Computed elastic constant C11 and shear modulus for crystals of space group I4/mmm

We calculated the elastic constant C11 and shear modulus of 10 crystals of space group I4/mmm with PET-OMAD-S, using UPET, and the results are given below. The mean atomic mass needed no calculation beyond the formula.

| crystal | C11 (GPa) | mean atomic mass (u) | shear modulus (GPa) |
|---|---|---|---|
| Ca4P2O | 140.36 | 34.04 | 45.8 |
| ZrTi2C3 | 439.11 | 37.17 | 156.8 |
| Ca4As2O | 127.74 | 46.59 | 42.8 |
| LaC2 | 158.51 | 54.31 | 41.5 |
| ScZn2 | 108.95 | 58.57 | 43.4 |
| Ca4Sb2O | 102.00 | 59.98 | 33.9 |
| VW4Si10 | 368.57 | 71.14 | 163.7 |
| Au2Sn | 104.80 | 170.88 | 16.2 |
| TaW2 | 379.29 | 182.88 | 94.7 |
| Bi4Sb | 65.14 | 191.54 | 10.7 |

For elastic constant C11, the extremes were ZrTi2C3 at 439.11 GPa and Bi4Sb at 65.14 GPa. Crystals with a higher shear modulus mostly had a higher elastic constant C11 as well.

ScZn2 and LaC2 went against this. ScZn2 had the higher shear modulus, 43.4 GPa against 41.5 GPa, but its elastic constant C11, 108.95 GPa, was lower than the 158.51 GPa of LaC2. For Ca4P2O 140.36 GPa, Ca4As2O 127.74 GPa, Ca4Sb2O 102.00 GPa, the elastic constant C11 went down with each step down the group.